# Volume per atom and density for a set of elemental crystals

Data: volume per atom and density of 12 elemental crystals, each value calculated in the unnamed code with PBE.

| crystal | volume per atom (Å³) | density (g/cm³) |
|---|---|---|
| B (Cmme) | 7.9 | 2.27 |
| Mg (fcc) | 23.1 | 1.75 |
| Eu (fcc) | 41.2 | 6.12 |
| Cs (I4_1/amd) | 123.0 | 1.79 |
| Ge (Pm-3m) | 19.9 | 6.05 |
| Ge (Pnma) | 21.5 | 5.60 |
| Pb (P6_3/mmc) | 31.9 | 10.78 |
| P (I-42d) | 25.0 | 2.06 |
| Zn (P2_13) | 15.2 | 7.16 |
| Pb (P6_3mc) | 34.8 | 9.89 |
| P (P2_1/c) | 21.3 | 2.42 |
| N (hcp) | 7.1 | 3.28 |

No clear connection between the density and the volume per atom can be seen here. The relation used here is that density equals mean atomic mass over volume per atom. Expressed in u and Å³, this ratio becomes a density in g/cm³ after multiplication by 1.6605. Highest value of density: Pb (P6_3/mmc), 10.78 g/cm³. Lowest value: Mg, 1.75 g/cm³.